## Computed densities of states near the Fermi level for crystals of space group P6_3/mmc

For 8 crystals of space group P6_3/mmc, we calculated densities of states near the Fermi level with PBEsol in SIESTA. The results are in the table. All crystal structures had been relaxed with PBE before these calculations. Unlike the other columns, the mean atomic mass follows directly from the formula.

| crystal | mean atomic mass (u) | DOS within 0.2 eV of the Fermi level (states/eV per atom) |
|---|---|---|
| BaZrTe3 | 122 | 0.4 |
| MoN | 55 | 0.4 |
| NbN | 53 | 0.6 |
| Rh3W | 123 | 0.8 |
| CsCuCl3 | 61 | 0.9 |
| Mn3Sn | 71 | 0.9 |
| Co2Ge | 63 | 1.2 |
| Mn3Ga | 59 | 1.6 |

In this set, the density of states near the Fermi level does not follow the mean atomic mass in any clear way.